### Calculated electron affinity, band gap and ionisation energy of single layers

Listed below are 11 single layers with their electron affinity, band gap and ionisation energy, as computed with HSE06@PBE in GPAW. The crystal structures were relaxed beforehand with rVV10, a different method from the one used for these values.

```
crystal     electron affinity (eV)  band gap (eV)  ionisation energy (eV)
MoTe2                        3.420            1.5                    4.97
GeSnBi4Te8                   4.176            1.1                    5.24
WSe2                         3.174            2.1                    5.31
PbO                          1.827            3.6                    5.38
GeS                          3.004            2.4                    5.43
MoSe2                        3.486            2.0                    5.47
MoS2                         3.872            2.3                    6.14
SiP                          3.582            2.6                    6.18
AgBP2S6                      4.135            2.3                    6.42
BN                           0.988            5.7                    6.65
PbSeO3                       2.076            4.8                    6.85
```

Where the ionisation energy is higher, the band gap is mostly larger too. AgBP2S6 and PbO are one exception. AgBP2S6 has the higher ionisation energy of the two, 6.42 eV compared with 5.38 eV, while its band gap, 2.3 eV, is smaller than that of PbO, 3.6 eV. The band gap ranges from 1.1 eV for GeSnBi4Te8 to 5.7 eV for BN.